Bulk modulus, mean nearest-neighbour distance and elastic constant C33 for a set of crystals of space group P-3m1

Below are bulk modulus, mean nearest-neighbour distance and elastic constant C33 for 9 crystals of space group P-3m1, as obtained from calculations with PBEsol in the unnamed plane-wave code.

\begin{tabular}{lrrr}
\hline
crystal & bulk modulus (GPa) & mean nearest-neighbour distance (Å) & C33 (GPa) \\
\hline
Cd3SeS2 & 79.5 & 2.725 & 121 \\
MgCdS2 & 79.5 & 2.648 & 164 \\
TiAlWC & 172.7 & 2.265 & 320 \\
Zr2NbCN2 & 277.9 & 2.254 & 464 \\
Ti3Ta3Al2C4 & 197.9 & 2.245 & 332 \\
Ta2NbC3 & 336.1 & 2.215 & 579 \\
ZrMoN2 & 303.7 & 2.206 & 714 \\
ZrWN2 & 317.7 & 2.206 & 728 \\
ZrCrN2 & 238.6 & 2.142 & 587 \\
\hline
\end{tabular}

- Where the mean nearest-neighbour distance is larger, the elastic constant C33 is usually lower.
- Compared with ZrCrN2, ZrWN2 has a larger mean nearest-neighbour distance (2.206 Å against 2.142 Å) but a higher elastic constant C33 (728 GPa against 587 GPa), contrary to the tendency.
- Of the crystals listed, 4 contain zirconium. Their mean elastic constant C33 is 623 GPa, against 303 GPa for the others.